# Band gap and onset of strong absorption: results for crystals of three elements

Here are the calculated band gap and onset of strong absorption of 9 crystals of three elements. Method: TASK, run in VASP. The structures were relaxed beforehand with r2SCAN.

| crystal | structure | band gap (eV) | onset of absorption above 10 per μm (eV) |
|---|---|---|---|
| LaAlO3 | R-3c | 5.205 | 5.9 |
| Mn3MoO6 | R-3 | 0.536 | 0.8 |
| W3MoO12 | I4mm | 1.031 | 2.5 |
| LaSO | Cmce | 2.291 | 4.3 |
| PbTiO3 | cubic perovskite | 2.414 | 3.4 |
| BaSnO3 | cubic perovskite | 2.255 | 6.3 |
| LaSeO | Cmce | 1.247 | 3.0 |
| Ta2ZnO6 | P4_2/mnm | 4.010 | 4.6 |
| Ti3Bi4O12 | I4/mmm | 2.438 | 4.2 |

The onset of strong absorption is highest for BaSnO3, with 6.3 eV, and lowest for Mn3MoO6, with 0.8 eV. A higher onset of strong absorption tends to go with a larger band gap. Not all crystals follow this. BaSnO3 has a higher onset of strong absorption than Ti3Bi4O12, 6.3 eV against 4.2 eV. Its band gap, 2.255 eV, is still smaller than the 2.438 eV of Ti3Bi4O12.